This table collects calculated density of states near the Fermi level, net spin moment per atom and degree of spin polarisation near the Fermi level for 6 crystals that contain nickel. The calculations were carried out in the unnamed code with HSE06. Prior to the calculations reported here, each structure was relaxed with PBEsol. The mean atomic mass is fixed by the formula, so it is not one of the calculated results.

```
crystal             DOS within 0.2 eV of the Fermi level (states/eV per atom)  net moment per atom (μB)  mean atomic mass (u)  degree of spin polarisation (%)
MnNi3 (Cu3Au type)                                                       0.25                     1.439                  57.8                               16
NbNiGe2 (P4/nmm)                                                         0.29                     0.177                  74.2                               18
MnZnNiRh (Pmmm)                                                          0.25                     1.229                  70.5                               20
CoNi8 (I4/mmm)                                                           0.27                     0.936                  58.7                               28
MnNiSn (P6_3/mmc)                                                        0.27                     1.370                  77.4                               28
InNi3 (P6_3/mmc)                                                         0.37                     0.400                  72.7                               31
```

On the whole, crystals with a larger net spin moment per atom have a lower density of states near the Fermi level, although the pattern is not perfect. MnNiSn and MnZnNiRh are a case where the tendency fails, since MnNiSn has the larger net spin moment per atom (1.370 μB compared with 1.229 μB) but a density of states near the Fermi level that is higher (0.27 states/eV per atom compared with 0.25 states/eV per atom). Averaged over the 3 crystals that contain manganese, the net spin moment per atom is 1.346 μB, compared with 0.504 μB for the rest. The net spin moment per atom is largest for MnNi3, at 1.439 μB, and smallest for NbNiGe2, at 0.177 μB.